# Calculated refractive index and minimum direct gap across crystals that contain lithium

Calculations with PBE+D3(BJ) in Quantum ESPRESSO 7.5 supplied the refractive index and minimum direct gap shown here for 8 crystals that contain lithium.

```
crystal           long-wavelength refractive index  minimum direct gap (eV)
LiHO (P4/nmm)                                 1.53                     4.41
LiH2N (I-4)                                   1.67                     3.79
LiH2N (Pccn)                                  1.73                     3.28
LiH2N (P4_2/ncm)                              1.74                     3.53
LiAlBr4 (Cmmm)                                1.97                     2.36
LiCuBr2 (P-4m2)                               2.03                     1.81
LiInBr4 (Cmmm)                                2.11                     1.48
LiAsNF (R3m)                                  2.30                     2.41
```

Among all entries, LiAsNF shows the highest refractive index (2.30) and LiHO the lowest (1.53). Crystals with a larger minimum direct gap mostly have a lower refractive index, though there are exceptions. For LiAsNF (minimum direct gap 2.41 eV, refractive index 2.30) and LiCuBr2 (minimum direct gap 1.81 eV, refractive index 2.03), the tendency fails: the larger minimum direct gap belongs to LiAsNF, yet its refractive index is higher. Crystals that contain hydrogen, 4 in all, reach a mean refractive index of 1.67. The remaining ones come to 2.10.